# Gap between filled and empty levels and maximum shift of a host atom for a set of oxygen vacancies in crystals that contain oxygen

The following table gives calculated values of gap between filled and empty levels and maximum shift of a host atom for 15 oxygen vacancies in crystals that contain oxygen. All values were obtained with PBEsol in VASP 6.6.1.

\begin{tabular}{lrrrr}
\hline
crystal & crystal structure & defect & gap between filled and empty levels (eV) & max. shift of a host atom (Å) \\
\hline
WO3 & P4/mmm & O vacancy (site 2 of 2), +2\% biaxial strain in the (001) plane, cell of 31 atoms & 0.000 & 0.24 \\
Ba2CaWO6 & I4/m & O vacancy (6-fold site), cell of 29 atoms & 0.000 & 0.11 \\
TiGe2SnO8 & Cmmm & O vacancy (next to 2 Ge and 1 Ti), cell of 23 atoms & 0.259 & 0.16 \\
NiO & R-3m & O vacancy, cell of 27 atoms & 0.383 & 0.13 \\
InAgPt3O8 & R3m & O vacancy (site 4 of 4), cell of 25 atoms & 0.431 & 0.74 \\
NaCoO2 & R-3m & O vacancy, cell of 27 atoms & 0.738 & 0.06 \\
Sn3PbO8 & Cmmm & O vacancy (site 1 of 3), cell of 23 atoms & 0.827 & 0.60 \\
Mg3MnO4 & Pm-3m & O vacancy (next to 4 Mg and 2 Mn), cell of 31 atoms & 0.874 & 0.12 \\
MgAlInO4 & R3m & O vacancy (next to 3 Al), cell of 27 atoms & 1.039 & 0.07 \\
SiGe2SnO8 & P2 & O vacancy (next to 1 Ge, 1 Si and 1 Sn), cell of 23 atoms & 1.833 & 0.53 \\
AlGa2InO6 & R3 & O vacancy (site 2 of 2), cell of 39 atoms & 1.980 & 0.37 \\
ZrSiO4 & I4\_1/a & O vacancy, cell of 23 atoms & 2.242 & 0.21 \\
ScInSi2O7 & C2 & O vacancy (site 4 of 4), cell of 32 atoms & 2.520 & 0.32 \\
ScInSiGeO7 & P1 & O vacancy (site 5 of 7), cell of 32 atoms & 3.023 & 0.54 \\
LiAlO2 & R-3m & O vacancy, cell of 27 atoms & 4.096 & 0.05 \\
\hline
\end{tabular}

Of the crystals in the table, 4 contain silicon. Their mean gap between filled and empty levels is 2.405 eV, while that of the remaining crystals is 0.966 eV. In these data, knowledge of the gap between filled and empty levels gives little indication of the maximum shift of a host atom.